### Computed effective hole mass and effective electron mass: crystals that contain oxygen

GPAW calculations with SCAN give the effective hole mass and effective electron mass listed here for 12 crystals that contain oxygen. The structures used here are r2SCAN relaxations.

| crystal | structure | hole mass (mₑ) | electron mass (mₑ) |
|---|---|---|---|
| ZnCdO2 | P3m1 | 0.250 | 0.08 |
| Hf2TiO6 | P-3m1 | 0.691 | 2.21 |
| ZrHf2O6 | P-3m1 | 0.707 | 1.06 |
| LuGaO3 | P6_3/mmc | 1.178 | 0.32 |
| LuAlO3 | P6_3/mmc | 1.195 | 0.37 |
| LaTaO4 | Cmmm | 1.312 | 0.79 |
| La2ScTaO7 | Cmmm | 1.329 | 1.77 |
| BaCaZr2O6 | I-42m | 1.357 | 0.99 |
| Zr3SiO8 | Immm | 1.735 | 1.31 |
| Hf3SiO8 | Immm | 1.739 | 0.87 |
| Zn2Al3InO8 | R-3m | 1.759 | 0.32 |
| Si2N2O | Cmc2_1 | 2.376 | 0.46 |

Between the effective hole mass and the effective electron mass of these crystals no clear connection appears. Among the 3 crystals that contain hafnium, the mean effective electron mass is 1.38 mₑ. Among the others it is 0.71 mₑ. The largest effective electron mass belongs to Hf2TiO6 (2.21 mₑ), the smallest to ZnCdO2 (0.08 mₑ).